The table below lists band gap, mean nearest-neighbour distance and density for 17 crystals of space group P3m1 that contain oxygen, all calculated with r2SCAN in the unnamed code.

| crystal | band gap (eV) | mean nearest-neighbour distance (Å) | density (g/cm³) |
|---|---|---|---|
| TiSi3O8 | 4.8 | 1.622 | 1.939 |
| TiSiSn2O8 | 3.8 | 1.736 | 2.522 |
| MgZn2Ge3O6 | 0.6 | 1.969 | 4.285 |
| MgZn7O8 | 1.4 | 1.970 | 5.361 |
| Mg3MnZn2O6 | 0.0 | 1.980 | 4.061 |
| Zn5CdO6 | 0.6 | 1.980 | 5.942 |
| Zn2SnO3 | 0.2 | 2.018 | 5.786 |
| MgZn2Cd3O6 | 0.5 | 2.031 | 5.835 |
| MgZnCd2O4 | 0.6 | 2.038 | 5.622 |
| BaSr4Ta2Nb2O15 | 3.7 | 2.063 | 6.497 |
| MgCd2O3 | 0.7 | 2.078 | 5.577 |
| MgHg7O8 | 0.0 | 2.136 | 9.679 |
| MgCd7O8 | 0.3 | 2.148 | 6.180 |
| TaMoCO | 0.0 | 2.172 | 11.613 |
| CdHgO2 | 0.0 | 2.216 | 8.465 |
| HfMoCO | 0.0 | 2.224 | 11.032 |
| La2LuScO6 | 4.0 | 2.234 | 6.926 |

If you compare crystals two at a time, the one with the larger mean nearest-neighbour distance mostly also has the higher density. The tendency does not hold for MgCd2O3 and Zn5CdO6. The mean nearest-neighbour distance is 2.078 Å for MgCd2O3 and 1.980 Å for Zn5CdO6, while the density is 5.577 g/cm³ and 5.942 g/cm³ respectively, so the density of MgCd2O3 is lower. At one end of the mean nearest-neighbour distance range we find La2LuScO6 with 2.234 Å, and at the other end TiSi3O8 with 1.622 Å.

Keep in mind that some of these crystals exist only on paper, and calculations like these cannot show whether all of them can be made.